The table below lists the band gap, mean nearest-neighbour distance and effective electron mass of 13 crystals that contain bromine, all calculated with r2SCAN in VASP 6.6.1.

```
crystal               structure  band gap (eV)  mean nearest-neighbour distance (Å)  electron mass (mₑ)
CsCdBr2Cl                P4/mmm           1.65                                2.928                 0.2
Y2CdP2Br2                   R3m           0.76                                2.668                 0.3
Cs2SnPbBrCl5               I4mm           1.57                                3.023                 0.3
CuBr                  rock salt           0.62                                2.676                 0.3
Cs2AgAuBr5Cl               Fmm2           0.63                                2.734                 0.3
Cs2CdPbBr3Cl3              Pmmm           1.52                                2.958                 0.3
BiSeBr                     Pnma           1.94                                2.845                 0.3
Na2YAgBr6                 Fm-3m           3.12                                2.998                 0.4
Cs2Sr2BrCl5              I4/mmm           5.41                                3.084                 0.4
TlPbBr3                    Pnma           2.86                                3.098                 0.4
K2PtBr6                   Fm-3m           1.31                                2.747                 0.5
BaBrF                    P4/nmm           5.41                                2.917                 0.5
TlPbBr3        cubic perovskite           1.90                                3.180                 0.6
```

Of all the entries, Y2CdP2Br2 has the smallest mean nearest-neighbour distance (2.668 Å), while TlPbBr3 (cubic perovskite) has the largest (3.180 Å). On the whole, mean nearest-neighbour distance and band gap rise together here. Where the mean nearest-neighbour distance is larger, the band gap is usually larger as well. Compare TlPbBr3 (cubic perovskite) with BaBrF. Although TlPbBr3 (cubic perovskite) has the larger mean nearest-neighbour distance, 3.180 Å against 2.917 Å, its band gap of 1.90 eV is smaller than that of BaBrF, 5.41 eV. Compare CsCdBr2Cl and BaBrF. Their mean nearest-neighbour distance is almost equal, 2.928 Å and 2.917 Å, while the band gap is 1.65 eV for CsCdBr2Cl and 5.41 eV for BaBrF.